# Computed values of mean nearest-neighbour distance and formation energy across crystals that contain aluminium

For 9 crystals that contain aluminium, the mean nearest-neighbour distance and formation energy were calculated with PET-OMat-S using UPET 0.3.1. The results are collected in the following table.

```
crystal	structure	mean nearest-neighbour distance (Å)	formation energy (eV/atom)
Li3Al2	R-3m	2.7242	-0.1871
AlRu	R-3m	2.5856	-0.3525
Ti2AlCo	R3m	2.5855	-0.1133
Al2CuRh	C2/m	2.5773	-0.4591
AlCoNiPt	Pmm2	2.5537	-0.3503
Mn2AlAs	P2_1	2.4063	-0.2167
Al2GaP3	Cm	2.3831	-0.5590
AlGa5P6	Pm	2.3828	-0.4554
AlP	P4_2/mnm	2.3678	-0.5669
```

A higher formation energy mostly goes together with a larger mean nearest-neighbour distance in this table. The tendency does not hold for Mn2AlAs and AlRu: with −0.2167 eV/atom the formation energy of Mn2AlAs is higher than the −0.3525 eV/atom of AlRu, while the mean nearest-neighbour distance of Mn2AlAs, 2.4063 Å, is smaller than that of AlRu, 2.5856 Å. The highest formation energy in the table belongs to Ti2AlCo (−0.1133 eV/atom), the lowest to AlP (−0.5669 eV/atom). For the 3 crystals that contain phosphorus, the formation energy averages −0.5271 eV/atom. The corresponding figure for the other crystals is −0.2798 eV/atom.